**Calculated values of net spin moment per atom and density of states near the Fermi level for films with (110) faces**

The table below lists the net spin moment per atom and density of states near the Fermi level of 16 films with (110) faces, as they were calculated with PBE in VASP. Relaxation of the crystal structures had been carried out earlier, with PBEsol.

| crystal | crystal structure | film | net moment per atom (μB) | DOS within 0.2 eV of the Fermi level (states/eV per atom) |
|---|---|---|---|---|
| Fe(110) | – | 14 Å, Fe at the surface | 2.3 | 1.05 |
| Fe2CoPd(110) | P4/mmm | 5.7 Å | 2.0 | 0.69 |
| Fe5Ru2(110) | – | 14 Å, Ru at the surface | 1.6 | 1.08 |
| Fe3Co5Ag2(110) | – | 10 Å, Ag at the surface | 1.6 | 0.76 |
| AlFe2Co(110) | – | 8 Å, Al at the surface | 1.5 | 0.95 |
| MnPtAs(110) | half-Heusler | 6.3 Å | 1.3 | 0.39 |
| MnGa(110) | P4/mmm | 11.3 Å | 1.3 | 0.65 |
| FeCo2Si(110) | Heusler | 5.9 Å | 1.2 | 0.76 |
| FePdRh2(110) | – | 8 Å, Fe at the surface | 1.1 | 1.35 |
| MnCo2Si(110) | Heusler | 5.9 Å | 1.1 | 0.83 |
| MnCo2Ni2Pt2W(110) | – | 8 Å, W at the surface | 0.8 | 1.13 |
| AlFe(110) | CsCl type | 8.0 Å | 0.7 | 0.93 |
| Al6Co4Ni5Ru5(110) | – | 10 Å, Co at the surface | 0.5 | 0.93 |
| Ti2ZnAl(110) | – | 9 Å, Al at the surface | 0.2 | 0.84 |
| Ti3Se2O4(110) | – | 8 Å, Se at the surface | 0.1 | 0.59 |
| BeCoNiGe(110) | F-43m | 5.8 Å | 0.0 | 0.54 |

The values of the net spin moment per atom spanned the range between BeCoNiGe(110), with 0.0 μB, and Fe(110), with 2.3 μB. The density of states near the Fermi level and the net spin moment per atom did not show any clear connection here. The mean net spin moment per atom was 1.5 μB for the 8 crystals that contain iron and 0.7 μB for the others.